## Band gaps for a set of crystals that contain strontium

Below are band gaps of 18 crystals that contain strontium. They come from HSE03 calculations run in VASP. The crystal structures were relaxed beforehand with PBEsol. No calculation was needed for the mean atomic mass. The formula gives it.

| crystal | structure | band gap (eV) | mean atomic mass (u) |
|---|---|---|---|
| SrTe | rock salt | 2.219 | 107.61 |
| Sr3SbN | Pm-3m | 0.739 | 79.73 |
| Sr3SbCl3 | Pm-3m | 2.152 | 70.14 |
| BaSrHf2O6 | Fm-3m | 4.932 | 67.79 |
| Sr3AsCl3 | Pm-3m | 2.130 | 63.45 |
| Sr3PCl3 | Pm-3m | 2.134 | 57.17 |
| Sr3NCl3 | Pm-3m | 1.784 | 54.75 |
| SrTaSbO6 | F-43m | 4.368 | 54.04 |
| BaSrZr2O6 | Fm-3m | 4.518 | 50.34 |
| BaSrZr2O6 | P4/mmm | 4.498 | 50.34 |
| SrAlGeH | P3m1 | 0.938 | 47.06 |
| Na2Sr2CS | P-6 | 0.427 | 44.22 |
| Sr2ZrTiO6 | P4/mbm | 3.172 | 41.03 |
| Sr2ZrTiO6 | P4mm | 3.210 | 41.03 |
| Sr2TiO4 | I4/mmm | 3.184 | 41.01 |
| SrLi2TaNbO7 | Cmmm | 2.986 | 40.61 |
| SrTiO3 | R3m | 3.067 | 36.70 |
| SrCaTi2O6 | Fm-3m | 3.064 | 31.94 |

- The band gap ranges from 0.427 eV for Na2Sr2CS to 4.932 eV for BaSrHf2O6.
- In these data, the mean atomic mass does not follow the band gap in any clear way.
- The band gap in Sr3NCl3 1.784 eV, Sr3PCl3 2.134 eV, Sr3AsCl3 2.130 eV, Sr3SbCl3 2.152 eV is not monotonic. Yet only one element changes, down its group.
- The mean band gap is 4.649 eV among the 3 crystals that contain barium. It is 2.372 eV among the others.